# Single layers: band gap and mean nearest-neighbour distance

Below are the band gap and mean nearest-neighbour distance of 14 single layers. They were calculated with VASP, using RPBE+D3.

| crystal | band gap (eV) | mean nearest-neighbour distance (Å) |
|---|---|---|
| BiSbTe3 | 0.80 | 3.0789 |
| BiSbTeSe2 | 0.90 | 2.9245 |
| Bi2Te3 | 1.05 | 3.1216 |
| Al2PCl | 0.72 | 2.2628 |
| As2S3 | 1.01 | 2.3158 |
| SnTe2 | 0.00 | 2.9872 |
| AgBiCl4 | 2.03 | 2.7553 |
| Bi2Sb2Te3Se2S | 0.73 | 2.8780 |
| As2Te3 | 0.58 | 2.7324 |
| As2Se3 | 0.70 | 2.5146 |
| InBiTe3 | 0.60 | 3.0362 |
| BiSbTe2S | 0.86 | 2.9970 |
| LaGaTe3 | 0.00 | 2.8328 |
| Bi2Sb2Te3S3 | 0.74 | 2.8303 |

Al2PCl and Bi2Sb2Te3Se2S had nearly the same band gap (0.72 eV and 0.73 eV), but their mean nearest-neighbour distance differed clearly (2.2628 Å against 2.8780 Å). In these results, band gap and mean nearest-neighbour distance did not appear to be related in any clear way. Of the entries, 10 contain tellurium. Their mean band gap was 0.63 eV, compared with 1.11 eV for the others.